Lattice parameter a, density and effective hole mass of crystals of space group Pm that contain fluorine

The 7 crystals of space group Pm that contain fluorine in the table come with their lattice parameter a, density and effective hole mass. These are PBEsol results from VASP.

\begin{tabular}{lrrr}
\hline
crystal & a (Å) & density (g/cm³) & hole mass (mₑ) \\
\hline
CsGeI2F & 5.97 & 4.4 & 0.226 \\
Na8Tl2Br2ClF7 & 6.21 & 4.3 & 0.762 \\
Na8Tl2Br2Cl3F5 & 6.47 & 4.0 & 0.862 \\
La2Lu2N3F3 & 5.99 & 7.8 & 1.140 \\
Na8Tl2Br2Cl7F & 6.95 & 3.6 & 1.232 \\
La2Sc2N3F3 & 5.83 & 5.2 & 1.432 \\
La2In2N3F3 & 5.63 & 6.3 & 2.604 \\
\hline
\end{tabular}

The highest density in the table belongs to La2Lu2N3F3, at 7.8 g/cm³. The lowest belongs to Na8Tl2Br2Cl7F, at 3.6 g/cm³. The lattice parameter a and the density tend to move in opposite directions. La2Lu2N3F3 breaks the pattern when set beside La2Sc2N3F3. Its lattice parameter a is larger (5.99 Å against 5.83 Å). Its density, however, is higher (7.8 g/cm³ against 5.2 g/cm³).